For 9 crystals of space group P312 that contain aluminium, we calculated the formation energy and lattice parameter a. The calculations used PBEsol and were carried out in VASP.

| crystal | formation energy (eV/atom) | a (Å) |
|---|---|---|
| TaCrAl10 | −0.1355 | 4.8861 |
| TaAl10W | −0.1706 | 4.9150 |
| TiNbAl10 | −0.1968 | 4.9586 |
| Al10NiW | −0.0814 | 4.8310 |
| NbAl10Mo | −0.2305 | 4.9204 |
| TaAl10Re | −0.2106 | 4.8963 |
| Zr4Al2CO | −1.1525 | 5.6123 |
| AlGaCu2O4 | −1.7755 | 5.0455 |
| SrLiAlF6 | −3.6084 | 5.0748 |

Look down the table, and a pattern appears. A larger lattice parameter a generally goes with a lower formation energy. Compare TaAl10W with TaAl10Re. The lattice parameter a is 4.9150 Å for TaAl10W and 4.8963 Å for TaAl10Re. The formation energy is −0.1706 eV/atom for TaAl10W and −0.2106 eV/atom for TaAl10Re. So TaAl10W has the larger lattice parameter a but the higher formation energy. By lattice parameter a, AlGaCu2O4 and SrLiAlF6 are close to twins, at 5.0455 Å and 5.0748 Å. By formation energy, they are clearly apart, at −1.7755 eV/atom and −3.6084 eV/atom. The lattice parameter a is largest for Zr4Al2CO (5.6123 Å) and smallest for Al10NiW (4.8310 Å).